For 13 point defects in crystals that contain gallium, the density of states near the Fermi level and distance to the site's neighbours were calculated with LDA in CP2K. The values are given below.

```
crystal	crystal structure	defect	DOS within 0.4 eV of the Fermi level (states/eV per atom)	mean distance to neighbours (Å)
Ga4SiPb	R3m	25% Sn	0.447	3.10
GaIn2Te2Se	P3m1	12.5% Pb	0.408	3.09
GaIn2SeS3	P3m1	Cd-doped, cell of 28 atoms	0.329	2.67
GaGe2BiTe5	P3m1	20% Br	0.301	3.17
Ga3Te4	Fd-3m	16.7% Zn	0.273	2.62
GaIn5As3N3	P31m	20% Ge	0.187	2.42
AlGa2Sb2P	P3m1	Se-doped, cell of 24 atoms	0.173	2.56
Ga2SbP	R3m	25% Cd	0.173	2.69
Ga2InBi2Sb	P3m1	Ge-doped, cell of 24 atoms	0.143	2.77
GaIn2SbAs2	P3m1	Hg-doped, cell of 24 atoms	0.140	2.63
AlGaBiAs	R3m	Zn-doped, cell of 28 atoms	0.111	2.55
AlGaAsN	P3m1	12.5% C	0.102	1.92
AlGaPN	Pmm2	Sn-doped, cell of 32 atoms	0.070	2.28
```

Where the density of states near the Fermi level is higher, the distance to the site's neighbours is mostly larger too. Against the tendency, the distance to the site's neighbours of Ga3Te4 with 16.7% Zn is smaller than that of Ge-doped Ga2InBi2Sb (2.62 Å against 2.77 Å), although Ga3Te4 with 16.7% Zn has the higher density of states near the Fermi level (0.273 states/eV per atom against 0.143 states/eV per atom). Averaged over the 4 crystals that contain aluminium, the density of states near the Fermi level is 0.114 states/eV per atom. Over the remaining crystals it is 0.267 states/eV per atom. The density of states near the Fermi level ranges from 0.070 states/eV per atom for Sn-doped AlGaPN to 0.447 states/eV per atom for Ga4SiPb with 25% Sn.